### Surface energy and mean nearest-neighbour distance calculated for films with (110) faces

Calculated values of the surface energy and mean nearest-neighbour distance are reported for 11 films with (110) faces. All calculations were performed with MACE at the MACE-MPA-0 level.

| crystal | crystal structure | film | surface energy (J/m²) | mean nearest-neighbour distance (Å) |
|---|---|---|---|---|
| NbN(110) | zinc blende | 6.7 Å | 0.97 | 1.993 |
| ZrTiN2(110) | P4/mmm | 4.4 Å | 1.38 | 2.148 |
| MgSiP2(110) | I-42d | 12.2 Å | 0.87 | 2.302 |
| Co3Pd(110) | Pmmm | 8.3 Å | 1.73 | 2.429 |
| CoGe(110) | CsCl type | 12.2 Å | 0.52 | 2.439 |
| CdS(110) | zinc blende | 10.5 Å | 0.33 | 2.534 |
| NiCu2Pt(110) | Pmm2 | 8.5 Å | 1.40 | 2.547 |
| Al2CoAg(110) | P4/mmm | 4.1 Å | 1.43 | 2.552 |
| GePb(110) | zinc blende | 9.1 Å | 0.42 | 2.765 |
| CdPtPb(110) | half-Heusler | 4.6 Å | 0.51 | 2.782 |
| ScNbGa2(110) | P4/mmm | 6.1 Å | 1.29 | 2.833 |

The surface energies range from 0.33 J/m² for CdS(110) to 1.73 J/m² for Co3Pd(110). The surface energy and the mean nearest-neighbour distance of the listed crystals do not appear to be correlated in any clear way.